## Results for crystals of space group P-43m that contain phosphorus: calculated Debye temperature and bulk modulus

Calculations with PBE+D3(BJ) in CP2K provided the Debye temperature and bulk modulus of 7 crystals of space group P-43m that contain phosphorus, which are presented in the following table. The mean atomic mass is determined by the formula of each crystal and is therefore independent of the calculations.

| crystal | elastic Debye temperature (K) | mean atomic mass (u) | bulk modulus (GPa) |
|---|---|---|---|
| Ga4As3P | 356 | 66.8 | 70.7 |
| Al4SbP3 | 438 | 40.3 | 76.4 |
| Al4AsP3 | 498 | 34.5 | 83.3 |
| B4PN3 | 1527 | 14.5 | 281.0 |
| Al4As3P | 420 | 45.5 | 75.9 |
| In4SbP3 | 252 | 84.2 | 56.7 |
| In4AsP3 | 273 | 78.4 | 62.4 |

Ranked by mean atomic mass, the crystals fall in exactly the opposite order to the one they take when ranked by bulk modulus. With a bulk modulus of 281.0 GPa, B4PN3 stands at the top of the set. In4SbP3 stands at the bottom, with 56.7 GPa.